## Films with (111) faces with their calculated maximum atomic spin moment and work function

Listed are 12 films with (111) faces and their maximum atomic spin moment and work function. The calculations used PBE and were carried out in GPAW. The structures come from an earlier relaxation with PBEsol.

```
crystal           crystal structure                     film  max. spin moment of an atom (μB)  work function (eV)
Fe9Pt5Ru6(111)                    –  11 Å, Ru at the surface                             2.567               5.195
CoRu(111)                         –   8 Å, Ru at the surface                             1.195               5.177
Ni(111)                         fcc                    4.0 Å                             0.758               5.072
Co(111)                         fcc                   12.0 Å                             1.751               5.060
FePd3(111)               Cu3Au type                    8.8 Å                             3.210               4.966
Fe3Pt(111)                        –  11 Å, Fe at the surface                             2.778               4.945
CoCu3(111)               Cu3Au type                    4.1 Å                             1.561               4.806
AlCo3(111)               Cu3Au type                    8.1 Å                             1.544               4.772
Co3W2Si4(111)                     –    9 Å, W at the surface                             0.325               4.298
Fe(111)                         bcc                   10.5 Å                             2.677               4.034
Ni3Mo2Si4(111)                    –   9 Å, Mo at the surface                             1.410               3.999
La2MnGa3Cd3(111)                  –  10 Å, Cd at the surface                             2.980               3.845
```

The maximum atomic spin moment is largest for FePd3(111), at 3.210 μB, and smallest for Co3W2Si4(111), at 0.325 μB. Sorted by work function, the crystals show no orderly pattern in their maximum atomic spin moments. Compare Fe(111) and Ni3Mo2Si4(111). Their work functions nearly match at 4.034 eV and 3.999 eV, while their maximum atomic spin moments are 2.677 μB and 1.410 μB.